Computed volume per atom and density for a set of crystals of space group Imm2

For 10 crystals of space group Imm2, the volume per atom and density were calculated with PET-OMat-S+D3(BJ) using UPET 0.3.1, and the results are gathered in the following table. It should be kept in mind that the mean atomic mass is determined by the formula and is not an outcome of the calculations.

\begin{tabular}{lrrr}
\hline
crystal & volume per atom (Å³) & density (g/cm³) & mean atomic mass (u) \\
\hline
B4PN3 & 10.613 & 2.3 & 14.5 \\
Si3Ge3N8 & 9.109 & 5.4 & 29.6 \\
AlGa2As2P & 21.928 & 4.4 & 57.9 \\
B3Sb2As & 16.340 & 5.9 & 58.5 \\
Ga3In2AsP4 & 22.797 & 4.6 & 63.8 \\
Na2Bi2SeS3 & 23.498 & 5.6 & 79.9 \\
ZnCd4Se3S2 & 25.914 & 5.2 & 81.6 \\
AlGa6InSb6As2 & 28.177 & 5.3 & 90.0 \\
W3MoSe8 & 19.941 & 8.9 & 106.6 \\
Cd2HgTe2S & 31.513 & 6.3 & 118.8 \\
\hline
\end{tabular}

In most cases, a crystal whose mean atomic mass is higher than that of another also has the larger volume per atom of the two, though some pairs depart from this pattern. W3MoSe8 runs against this tendency: its mean atomic mass of 106.6 u is higher than that of Na2Bi2SeS3 (79.9 u), yet its volume per atom, 19.941 Å³, is smaller than the 23.498 Å³ found for Na2Bi2SeS3. The 3 crystals that contain sulfur have a mean volume per atom of 26.975 Å³, while the remaining ones have a mean of 18.415 Å³. Of all the crystals listed, Cd2HgTe2S shows the largest volume per atom (31.513 Å³), while the smallest volume per atom belongs to Si3Ge3N8 (9.109 Å³).